This table reports calculated shear modulus, maximum zone-centre phonon frequency without LO shift and mean nearest-neighbour distance for 10 crystals of two elements. The calculations were made with PET-OMat-S in UPET 0.3.1.

```
crystal	shear modulus (GPa)	max. phonon at Γ, no LO shift (cm⁻¹)	mean nearest-neighbour distance (Å)
AlN (wurtzite)	123	707.9	1.902
NbCo3 (Cu3Au type)	109	245.1	2.577
Fe3Ni5 (Pmm2)	79	293.9	2.481
CeO2 (fluorite)	71	416.0	2.366
Fe2Co5 (C2/m)	63	275.3	2.472
Mn5Mo3 (P4/mmm)	59	251.6	2.551
GaCo (CsCl type)	58	226.5	2.497
TaAg5 (C2/m)	30	164.3	2.852
Sn5Bi (R-3m)	9	118.4	3.140
Cd7Ge (P4/mmm)	3	113.7	3.145
```

AlN has the highest shear modulus in the table, at 123 GPa, while Cd7Ge has the lowest, at 3 GPa. The table shows a general trend of higher shear moduli in crystals with higher maximum zone-centre phonon frequencies without LO shift. Compared with NbCo3, CeO2 has a higher maximum zone-centre phonon frequency without LO shift, 416.0 cm⁻¹ against 245.1 cm⁻¹. Its shear modulus, however, is lower: 71 GPa for CeO2 and 109 GPa for NbCo3.